**Table of maximum atomic spin moment and gap between filled and empty levels for point defects in crystals that contain oxygen**

Using Quantum ESPRESSO with PBEsol, the maximum atomic spin moment and gap between filled and empty levels were computed for 12 point defects in crystals that contain oxygen. The table below summarises the results.

| crystal | crystal structure | defect | max. spin moment of an atom (μB) | gap between filled and empty levels (eV) |
|---|---|---|---|---|
| SiO2 | Ima2 | 4.17% N | 0.500 | 0.77 |
| ZrTi2Pb3O9 | Pmm2 | Ag-doped, cell of 30 atoms | 0.357 | 0.39 |
| Mg2ZnO3 | P-6m2 | Au-doped, cell of 48 atoms | 0.336 | 0.32 |
| HfTi3O8 | Amm2 | 12.5% F | 0.329 | 0.00 |
| BeO | P4_2/mnm | 12.5% N | 0.450 | 0.00 |
| Ba3Mn2O8 | R-3m | Ba vacancy (6-fold site), cell of 25 atoms | 1.259 | 0.00 |
| MgCdSn2O6 | R3 | In-doped, cell of 40 atoms | 0.090 | 0.00 |
| Si3SnO8 | C2 | Ga-doped, cell of 24 atoms | 0.118 | 0.00 |
| LaYAl2O6 | Imm2 | Al vacancy, cell of 39 atoms | 0.296 | 0.00 |
| InFe3O6 | R3 | Mg-doped, cell of 40 atoms | 3.458 | 0.00 |
| MgZn4CdO6 | Pmm2 | Cu-doped, cell of 24 atoms | 0.560 | 0.00 |
| NaGaSi2O6 | C2/c | Cd-doped, cell of 40 atoms | 0.128 | 0.00 |

The maximum atomic spin moment ranged from 0.090 μB for In-doped MgCdSn2O6 to 3.458 μB for Mg-doped InFe3O6. Across these crystals, the maximum atomic spin moment varied without any evident pattern with respect to the gap between filled and empty levels.